Calculated density of states near the Fermi level, surface energy and mean nearest-neighbour distance of films with (10-10) faces that contain magnesium

The table lists the density of states near the Fermi level, surface energy and mean nearest-neighbour distance of 11 films with (10-10) faces that contain magnesium. All values were calculated with PBEsol in VASP.

```
crystal          crystal structure    film  DOS within 0.2 eV of the Fermi level (states/eV per atom)  surface energy (J/m²)  mean nearest-neighbour distance (Å)
Mg2Sc(10-10)              P6_3/mmc   5.5 Å                                                       1.40                    0.9                               3.0922
Sr5Mg(10-10)                   R32   4.0 Å                                                       1.38                    0.4                               3.8245
YMg2(10-10)               P6_3/mmc   5.2 Å                                                       1.33                    1.0                               3.0592
MgScPtSi(10-10)             P6_3mc   3.7 Å                                                       1.08                    1.7                               2.4525
BaMg2(10-10)              P6_3/mmc  11.3 Å                                                       0.97                    0.5                               3.2994
SrMg2(10-10)              P6_3/mmc  11.1 Å                                                       0.90                    0.6                               3.2923
CaMg2(10-10)              P6_3/mmc  10.8 Å                                                       0.84                    0.7                               3.2064
SrCaMg4(10-10)              P6_3mc   5.5 Å                                                       0.82                    0.6                               3.2152
MgAg(10-10)                   R-3m   4.3 Å                                                       0.47                    0.9                               2.7828
LiMg2(10-10)                 P-3m1   8.2 Å                                                       0.41                    0.7                               3.0262
Mg2Pb(10-10)             CdI2 type   5.9 Å                                                       0.34                    0.6                               2.9743
```

Crystals with a higher surface energy mostly have a smaller mean nearest-neighbour distance. An exception is Mg2Sc(10-10). Its surface energy of 0.9 J/m² is higher than the 0.6 J/m² of Mg2Pb(10-10). Its mean nearest-neighbour distance of 3.0922 Å is larger than the 2.9743 Å of Mg2Pb(10-10). MgScPtSi(10-10) has the highest surface energy in the table, 1.7 J/m². Sr5Mg(10-10) has the lowest, 0.4 J/m².